### Computed change in volume per atom and distance to the site's neighbours in niobium-doped crystals

Using VASP 6.6.1 with PBEsol, I calculated the change in volume per atom and distance to the site's neighbours of 10 niobium-doped crystals, as listed below.

| crystal | crystal structure | defect | change in volume (%) | mean distance to neighbours (Å) |
|---|---|---|---|---|
| Zr3HfN4 | Pm-3m | Nb-doped, cell of 32 atoms | −0.407 | 2.31 |
| CaVO2 | C2/m | Nb-doped, cell of 32 atoms | 0.475 | 2.22 |
| HfWO4 | Cmmm | Nb-doped, cell of 24 atoms | 0.464 | 2.06 |
| VGaC2 | R3m | Nb-doped, cell of 28 atoms | 1.610 | 2.05 |
| ZrO2 | P4_2/nmc | Nb-doped, cell of 24 atoms | −0.847 | 2.00 |
| HfTi3O8 | P2/m | Nb-doped, cell of 24 atoms | 1.791 | 1.99 |
| ZnO | wurtzite | Nb-doped, cell of 36 atoms | 2.194 | 1.99 |
| ZrMnF6 | Fm-3m | Nb-doped, cell of 32 atoms | −0.722 | 1.98 |
| TaAlO4 | I4_1md | Nb-doped, cell of 36 atoms | −0.073 | 1.98 |
| Li2IrReO6 | R3 | Nb-doped, cell of 40 atoms | 0.858 | 1.97 |

The smallest change in volume per atom belonged to Nb-doped ZrO2 (−0.847 %) and the largest change in volume per atom to Nb-doped ZnO (2.194 %). I could not see any clear link between the change in volume per atom and the distance to the site's neighbours in these results.